Using VASP 6.6.1 with r2SCAN, I obtained volume per atom, density, effective hole mass and minimum direct gap for 11 crystals of space group Pm. These are listed in the table.

```
crystal        volume per atom (Å³)  density (g/cm³)  hole mass (mₑ)  minimum direct gap (eV)
Cd2Pb6Se5S3                    26.7            7.613           0.300                    0.883
ZrHfGe2O8                      11.4            6.617           2.356                    4.620
HfSi2GeO8                       9.3            6.483           1.602                    2.573
Sn6Pb2Te2Se5S                  29.6            6.334           0.711                    1.112
MgHg3S4                        25.2            6.211           0.226                    0.604
TaVO5                          12.4            5.972           1.955                    1.613
Cd4TeSeS2                      28.5            5.245           0.293                    0.710
Al3Ga5C6                       12.0            4.971           0.452                    1.357
Mg3Zn5Se8                      24.0            4.454           0.414                    2.324
AlGaB4N6                        7.5            4.119           0.782                    3.446
NaAgH2S2                       17.8            3.070           0.979                    2.086
```

- Of all the crystals, Sn6Pb2Te2Se5S has the largest volume per atom, at 29.6 Å³, and AlGaB4N6 has the smallest, at 7.5 Å³.
- Crystals with a larger minimum direct gap mostly have a smaller volume per atom.
- Sn6Pb2Te2Se5S and MgHg3S4 are an exception. Sn6Pb2Te2Se5S has the larger minimum direct gap (1.112 eV against 0.604 eV). Yet its volume per atom is larger, at 29.6 Å³ against 25.2 Å³.
- The 4 crystals that contain selenium have a mean volume per atom of 27.2 Å³. The others have a mean of 13.7 Å³.